## Table of density and volume per atom for crystals of space group Fm-3m that contain sulfur

The density and volume per atom given here for 15 crystals of space group Fm-3m that contain sulfur are results of PBE calculations run in VASP. The mean atomic mass is not a result of the calculations but follows from the formula.

```
crystal  mean atomic mass (u)  density (g/cm³)  volume per atom (Å³)
Bi3S                    164.8            9.952                 27.49
Sb7S                    110.5            6.985                 26.28
HgS3                     74.2            6.681                 18.44
Y3Ge6S                   73.5            4.907                 24.86
AlGe6S                   61.9            3.425                 29.99
SnS3                     53.7            4.781                 18.66
CdS3                     52.1            4.816                 17.98
GaS3                     41.5            4.161                 16.55
ZnS3                     40.4            4.202                 15.96
ZnS7                     36.2            3.613                 16.65
Ca2SiS6                  33.4            2.748                 20.18
NaS3                     29.8            2.705                 18.29
BeS3                     26.3            3.108                 14.05
Be3S                     14.8            2.361                 10.39
Be6S                     12.3            1.519                 13.45
```

Crystals with a larger volume per atom tend to have a higher mean atomic mass. The tendency does not hold for Ca2SiS6 and CdS3. Although Ca2SiS6 has a larger volume per atom, 20.18 Å³ against 17.98 Å³, its mean atomic mass of 33.4 u is lower than the 52.1 u of CdS3. NaS3 and GaS3 also depart from the tendency. Although NaS3 has the larger volume per atom of the two (18.29 Å³ against 16.55 Å³), its mean atomic mass of 29.8 u is lower than the 41.5 u found for GaS3.